**Point defects in crystals that contain oxygen: maximum atomic spin moment and maximum gap near the Fermi level**

The table lists maximum atomic spin moment and maximum gap near the Fermi level for 8 point defects in crystals that contain oxygen, calculated with PBEsol in SIESTA. Relaxation of the structures had been done separately with PBE.

```
crystal,crystal structure,defect,max. spin moment of an atom (μB),max. gap near the Fermi level (eV)
BaTiO3,R3m,"Ba vacancy, −1.6% biaxial strain in the (0001) plane, cell of 34 atoms",0.125,2.4
Ga2CdO4,spinel,"Cd-on-Ga antisite, cell of 28 atoms",0.135,0.9
La5YO9,P3m1,"La vacancy (site 2 of 5), cell of 44 atoms",0.241,3.9
BaLaGaO4,P2_12_12_1,"Ge-doped, cell of 28 atoms",0.343,2.1
Si3GeO8,P-4,"B-doped, cell of 24 atoms",0.415,4.4
Li2PdO2,Immm,4.17% N,0.465,0.5
Ba2Sr2RuMoO8,Amm2,"Ba vacancy (site 1 of 2), cell of 27 atoms",0.819,0.3
Y2O3,Ia-3,"Ti-doped, cell of 40 atoms",0.843,3.4
```

Ti-doped Y2O3 has the largest maximum atomic spin moment, at 0.843 μB. The Ba vacancy in BaTiO3 has the smallest, at 0.125 μB. Sorting the entries by maximum atomic spin moment does not produce any clear trend in maximum gap near the Fermi level.